Using UPET, the surface energy and mean nearest-neighbour distance of the 16 films that contain tellurium collected in this table were computed with PET-OMAD-S+D3(BJ).

```json
[
  {"crystal": "ZnCdTeSe(11-20)", "crystal structure": "P3m1", "film": "4.3 Å", "surface energy (J/m²)": 0.39, "mean nearest-neighbour distance (Å)": 2.477},
  {"crystal": "ZnCd3HgTe5(010)", "crystal structure": "Cm", "film": "9.1 Å", "surface energy (J/m²)": 0.46, "mean nearest-neighbour distance (Å)": 2.686},
  {"crystal": "Zn2Cd2TeS3(11-20)", "crystal structure": "P3m1", "film": "4.0 Å", "surface energy (J/m²)": 0.44, "mean nearest-neighbour distance (Å)": 2.341},
  {"crystal": "BaTe(110)", "crystal structure": "rock salt", "film": "19.7 Å", "surface energy (J/m²)": 0.72, "mean nearest-neighbour distance (Å)": 3.376},
  {"crystal": "Zn3Hg2Te5(100)", "crystal structure": "I-4m2", "film": "6.6 Å", "surface energy (J/m²)": 0.50, "mean nearest-neighbour distance (Å)": 2.638},
  {"crystal": "ReTeS(001)", "crystal structure": "F-43m", "film": "5.0 Å", "surface energy (J/m²)": 1.03, "mean nearest-neighbour distance (Å)": 2.430},
  {"crystal": "IrSbTe(100)", "crystal structure": "Pca2_1", "film": "9.6 Å", "surface energy (J/m²)": 1.69, "mean nearest-neighbour distance (Å)": 2.572},
  {"crystal": "ZnBeTe2(110)", "crystal structure": "I-42d", "film": "10.3 Å", "surface energy (J/m²)": 0.70, "mean nearest-neighbour distance (Å)": 2.430},
  {"crystal": "Bi4Te3(11-20)", "crystal structure": "R-3m", "film": "9.0 Å", "surface energy (J/m²)": 0.78, "mean nearest-neighbour distance (Å)": 2.963},
  {"crystal": "MgCdTe2(110)", "crystal structure": "I-42d", "film": "11.4 Å", "surface energy (J/m²)": 0.51, "mean nearest-neighbour distance (Å)": 2.737},
  {"crystal": "Hg3TeS2(11-20)", "crystal structure": "P3m1", "film": "6.4 Å", "surface energy (J/m²)": 0.40, "mean nearest-neighbour distance (Å)": 2.533},
  {"crystal": "GaCuTeS(11-20)", "crystal structure": "R3m", "film": "7.9 Å", "surface energy (J/m²)": 0.59, "mean nearest-neighbour distance (Å)": 2.301},
  {"crystal": "CdPbTeSe(11-20)", "crystal structure": "P3m1", "film": "11.6 Å", "surface energy (J/m²)": 0.35, "mean nearest-neighbour distance (Å)": 2.711},
  {"crystal": "Bi3SbTe4Se2(010)", "crystal structure": "Cm", "film": "6.4 Å", "surface energy (J/m²)": 0.79, "mean nearest-neighbour distance (Å)": 2.821},
  {"crystal": "Zn5TeSeS3(010)", "crystal structure": "Imm2", "film": "5.9 Å", "surface energy (J/m²)": 0.71, "mean nearest-neighbour distance (Å)": 2.321},
  {"crystal": "CdTe(110)", "crystal structure": "zinc blende", "film": "9.2 Å", "surface energy (J/m²)": 0.47, "mean nearest-neighbour distance (Å)": 2.750}
]
```

With 1.69 J/m², IrSbTe(100) shows the highest surface energy in the table, while the lowest surface energy, 0.35 J/m², belongs to CdPbTeSe(11-20). Here the surface energy and the mean nearest-neighbour distance appear to be largely unrelated. For BaTe(110) and Zn5TeSeS3(010), the surface energy is nearly identical (0.72 J/m² and 0.71 J/m²), whereas the mean nearest-neighbour distance differs markedly (3.376 Å and 2.321 Å). A mean surface energy of 0.44 J/m² is found for the 6 entries that contain cadmium, while the remaining entries give 0.79 J/m².